Table of mean nearest-neighbour distance and density, calculated with PET-OMat-S in UPET, covering 20 crystals of three elements. Unlike the other columns, the mean atomic mass follows from the formula alone.

| crystal | mean nearest-neighbour distance (Å) | mean atomic mass (u) | density (g/cm³) |
|---|---|---|---|
| Li6Si2B (P-62m) | 2.46 | 12 | 1.5 |
| AlB5P6 (Cm) | 2.00 | 22 | 2.8 |
| CaVO3 (cubic perovskite) | 2.08 | 28 | 4.0 |
| Mg3Ni3As4 (P-43m) | 2.45 | 55 | 4.9 |
| Al5FeCu4 (C2/m) | 2.45 | 44 | 5.4 |
| Cd2HgS3 (I-4m2) | 2.57 | 87 | 5.5 |
| LaYO3 (Cm) | 2.29 | 55 | 5.9 |
| ZrTaSi4 (F222) | 2.61 | 64 | 6.8 |
| HfSiO4 (P-4m2) | 1.88 | 45 | 7.2 |
| TiNbCu2 (P2/m) | 2.67 | 67 | 7.6 |
| Pd6MoSi6 (P6/mmm) | 2.50 | 69 | 7.6 |
| GaInN2 (R-3m) | 2.21 | 53 | 7.7 |
| HfSiO4 (P4/mmm) | 2.07 | 45 | 7.8 |
| SmCuO3 (cubic perovskite) | 2.06 | 52 | 7.9 |
| VPbO3 (cubic perovskite) | 2.13 | 61 | 8.3 |
| Ta2Nb3C5 (R-3m) | 2.23 | 70 | 10.2 |
| Hf3Cu4Ge2 (P-62m) | 2.54 | 104 | 11.0 |
| Cd3Pt3Sn2 (Pm) | 2.75 | 145 | 11.9 |
| TiAlW4 (Cmmm) | 2.72 | 135 | 14.0 |
| ZrHfPt4 (F-43m) | 2.80 | 175 | 16.5 |

Range of mean nearest-neighbour distance: from 1.88 Å for HfSiO4 (P-4m2) up to 2.80 Å for ZrHfPt4. In crystals whose mean atomic mass is higher, the mean nearest-neighbour distance is mostly larger. The trend fails for SmCuO3 and Li6Si2B. Although the mean atomic mass of SmCuO3 is higher (52 u, against 12 u), its mean nearest-neighbour distance is smaller, at 2.06 Å against 2.46 Å. VPbO3 and Al5FeCu4 likewise break the pattern. Although the mean atomic mass of VPbO3 is higher (61 u against 44 u), its mean nearest-neighbour distance is smaller (2.13 Å against 2.45 Å).